For 12 crystals that contain sulfur, the maximum atomic spin moments were calculated with r2SCAN in GPAW 26.7.0 and collected in the table below. Before these calculations, all structures were relaxed with PBEsol. Unlike the other columns, the mean atomic mass came directly from the formula of each crystal.

```
crystal            mean atomic mass (u)  max. spin moment of an atom (μB)
MnS2 (Pa-3)                          40                              1.15
CrMoGe2S2 (P2/m)                     60                              1.66
Ba2SrRuS6 (R-3)                      66                              1.73
CrCuS2 (R3m)                         45                              2.78
ZnCr4FeS8 (F-43m)                    42                              3.25
Mn2TeS (Cm)                          67                              3.95
MgMn3S4 (P-4m2)                      40                              4.08
MnZnS2 (Cm)                          46                              4.12
MnCu2SnS4 (I-42m)                    54                              4.12
MnCr4FeS8 (F-43m)                    41                              4.15
MnZnS2 (R3m)                         46                              4.28
MnCdS2 (P3m1)                        58                              4.31
```

Across these crystals, the mean atomic mass and the maximum atomic spin moment varied without any clear relation to each other. MnCdS2 came out with the largest maximum atomic spin moment (4.31 μB), while MnS2 had the smallest (1.15 μB). The 8 crystals that contain manganese had a mean maximum atomic spin moment of 3.77 μB, the others one of 2.35 μB.